We calculated the mean nearest-neighbour distance and formation energy of 9 crystals of space group I4/mmm that contain copper. The calculations used PET-MAD-S 1.6 and were run in UPET. Unlike the other columns, the mean atomic mass was not calculated. It is taken from the formula.

```
crystal   mean nearest-neighbour distance (Å)  formation energy (eV/atom)  mean atomic mass (u)
Cu3Br4F2                                2.157                     -0.8462                  60.9
LiCu3                                   2.529                     -0.0249                  49.4
Al3Cu2                                  2.597                     -0.1356                  41.6
Al2Cu                                   2.604                     -0.1176                  39.2
YAl8Cu4                                 2.612                     -0.3426                  43.0
TlCu2Se2                                2.645                     -0.3156                  97.9
CuAuSn                                  2.692                     -0.0415                 126.4
Zr2Cu                                   2.849                     -0.1342                  82.0
CuAu2Sb2                                2.884                      0.3634                 140.2
```

At the top of the range in mean nearest-neighbour distance is CuAu2Sb2, with 2.884 Å. At the bottom is Cu3Br4F2, with 2.157 Å. Crystals with a higher mean atomic mass mostly have a larger mean nearest-neighbour distance as well. Compare Cu3Br4F2 with Al2Cu. The mean atomic mass is 60.9 u for Cu3Br4F2 and 39.2 u for Al2Cu. The mean nearest-neighbour distance is 2.157 Å for Cu3Br4F2 and 2.604 Å for Al2Cu, so it is smaller for the crystal with the higher mean atomic mass.